Density, mean nearest-neighbour distance and lattice parameter c of crystals of space group I4/mcm

For 6 crystals of space group I4/mcm I have put together the density, mean nearest-neighbour distance and lattice parameter c below. None of these numbers are measured. They come from r2SCAN+rVV10 calculations run in VASP. Unlike the other columns, the mean atomic mass is simply worked out from the formula and is not a computed result.

```
crystal  density (g/cm³)  mean nearest-neighbour distance (Å)  c (Å)  mean atomic mass (u)
AlTlSe2            6.231                               2.6040  6.350                    97
PdPb2             12.460                               2.9520  5.855                   174
GaTlSe2            6.922                               2.6317  6.429                   108
BaPbO3             8.329                               2.2843  8.701                    79
SnSe2              5.998                               2.6287  7.514                    92
BaZrO3             6.223                               2.2591  8.396                    55
```

As a rough guide, the crystals whose lattice parameter c is larger are mostly the ones whose mean atomic mass is lower. Compare GaTlSe2 with AlTlSe2: the lattice parameter c is 6.429 Å for GaTlSe2 and 6.350 Å for AlTlSe2, so GaTlSe2 has the larger lattice parameter c. Even so, its mean atomic mass of 108 u is higher than the 97 u of AlTlSe2. The lattice parameter c ranges from 5.855 Å for PdPb2 up to 8.701 Å for BaPbO3.